### Argon interstitials compared by defect formation energy and gap between filled and empty levels

The table lists defect formation energy and gap between filled and empty levels for 8 argon interstitials. All values were calculated with r2SCAN in GPAW 26.7.0.

| crystal | crystal structure | defect | defect formation energy (eV) | gap between filled and empty levels (eV) |
|---|---|---|---|---|
| InAs | wurtzite | Ar interstitial, cell of 37 atoms | 2.43 | 0.13 |
| AlIn2P3 | P3m1 | Ar interstitial, cell of 25 atoms | 4.75 | 0.43 |
| GaSb | zinc blende | Ar interstitial, cell of 33 atoms | 3.27 | 0.44 |
| Cd2SnS3 | P-3m1 | Ar interstitial, cell of 25 atoms | 3.70 | 0.45 |
| AlIn3N4 | Pm | Ar interstitial, cell of 33 atoms | 6.08 | 0.62 |
| SiGe | wurtzite | Ar interstitial, cell of 37 atoms | 4.62 | 0.64 |
| WO3 | ReO3 type | Ar interstitial, cell of 33 atoms | 1.97 | 0.94 |
| Si5GeN8 | Pm | Ar interstitial, cell of 29 atoms | 3.28 | 4.61 |

Defect formation energy and gap between filled and empty levels do not follow each other in any clear way in this set. A similar defect formation energy does not mean a similar gap between filled and empty levels. The Ar interstitial in GaSb and the Ar interstitial in Si5GeN8 show this: 3.27 eV and 3.28 eV, but 0.44 eV and 4.61 eV. Compare the two ends. The Ar interstitial in AlIn3N4 shows the highest defect formation energy, 6.08 eV. The Ar interstitial in WO3 shows the lowest defect formation energy, 1.97 eV. Each defect is neutral. The energies count atoms as exchanged with the pure elements.